### Calculated band gaps of crystals of space group P-6m2

The 9 crystals of space group P-6m2 in the table below are compared by their band gaps, which were computed with VASP 6.6.1 at the r2SCAN+rVV10 level. The crystal structures used here had already been relaxed with r2SCAN+D3(BJ) before these calculations were carried out. While the other values come from the calculations, the mean atomic mass is fixed by the formula of each crystal.

```
crystal   band gap (eV)  mean atomic mass (u)
MgSiN2              0.0                 20.10
ReWTe2S2            0.0                114.89
InTe                0.7                121.21
TaWSe2S2            0.0                 97.81
ZnSnTeSe            0.5                 97.67
InS                 1.2                 73.44
Mo2Se3S             0.4                 76.81
B6PN5               0.5                 13.82
Mo3SnS8             0.2                 55.25
```

TaWSe2S2 and ZnSnTeSe have nearly the same mean atomic mass (97.81 u and 97.67 u), but their band gap differs clearly, being 0.0 eV for TaWSe2S2 and 0.5 eV for ZnSnTeSe. For these crystals, the mean atomic mass and the band gap vary without any clear connection to each other.